This table collects outward shift of the neighbours, defect formation energy, maximum gap near the Fermi level and maximum shift of a host atom for 7 point defects in crystals that contain boron, each calculated with PBEsol in GPAW.

| crystal | crystal structure | defect | mean outward shift of neighbours (Å) | defect formation energy (eV) | max. gap near the Fermi level (eV) | max. shift of a host atom (Å) |
|---|---|---|---|---|---|---|
| AlBP2 | R3m | B-on-Al antisite, cell of 28 atoms | -0.26 | 0.0 | 0.7 | 0.29 |
| BP | zinc blende | B vacancy, cell of 53 atoms | -0.01 | 2.7 | 0.5 | 0.01 |
| K3Na3B2S6 | P-1 | S vacancy (site 2 of 3), cell of 27 atoms | -0.01 | 3.8 | 1.3 | 0.35 |
| B6P | R-3m | B vacancy (next to 6 B), cell of 27 atoms | 0.03 | 4.6 | 0.7 | 0.22 |
| Al2B3N5 | C2 | B vacancy (site 2 of 2), cell of 29 atoms | 0.21 | 7.6 | 2.3 | 0.27 |
| AlBN2 | R3m | N vacancy (next to 1 B), cell of 27 atoms | 0.52 | 4.2 | 2.0 | 0.52 |
| B3SbAs2 | P3m1 | As vacancy (site 1 of 2), cell of 23 atoms | 0.73 | 4.4 | 0.6 | 0.92 |

The highest defect formation energy in the table belongs to the B vacancy in Al2B3N5, at 7.6 eV, and the lowest to the B-on-Al antisite in AlBP2, at 0.0 eV. On the whole, defect formation energy follows outward shift of the neighbours: where the outward shift of the neighbours is larger, the defect formation energy tends to be higher.

The trend does not hold for the N vacancy in AlBN2 and the B vacancy in B6P. Although the outward shift of the neighbours of the N vacancy in AlBN2 is larger (0.52 Å versus 0.03 Å), its defect formation energy is lower (4.2 eV versus 4.6 eV). For the 3 entries that contain phosphorus, the mean defect formation energy comes to 2.4 eV, while the rest come to 5.0 eV. Defect energies here are for neutral defects, with atoms exchanged with the pure elements.